Table of Poisson's ratio, transverse speed of sound and band gap for crystals that contain zinc

The Poisson's ratio, transverse speed of sound and band gap given below were computed for 14 crystals that contain zinc at the PBE level, with GPAW used for all runs.

```
crystal,Poisson's ratio,transverse speed of sound (km/s),band gap (eV)
MgZnCd2Te4 (Cm),0.316,1.728,1.00
MgZnGeO4 (Imma),0.293,3.966,1.80
ZnS2 (Pa-3),0.292,2.936,1.39
MgZnSiO4 (Imma),0.281,4.589,2.99
ZnCd (WC type),0.390,1.208,0.00
ZnHgTeS (R3m),0.321,1.740,0.00
Mg3ZnO4 (P3m1),0.328,3.677,2.09
ZnCdHg2SeS3 (Pmm2),0.343,1.734,0.16
MnZnS2 (Cm),0.334,2.524,1.25
MgZnF4 (P-42_1m),0.313,3.249,4.66
ZnAlAu (half-Heusler),0.424,1.317,0.00
ZnO (wurtzite),0.357,2.744,0.73
LiZnP (half-Heusler),0.188,3.758,1.34
ZnTe (rock salt),0.334,1.751,0.00
```

A higher transverse speed of sound mostly goes together with a lower Poisson's ratio in this table. A counterexample is given by ZnO and MgZnCd2Te4. Although ZnO has the higher transverse speed of sound (2.744 km/s against 1.728 km/s), a higher Poisson's ratio is obtained for it (0.357 against 0.316). The lowest Poisson's ratio is obtained for LiZnP (0.188) and the highest Poisson's ratio for ZnAlAu (0.424).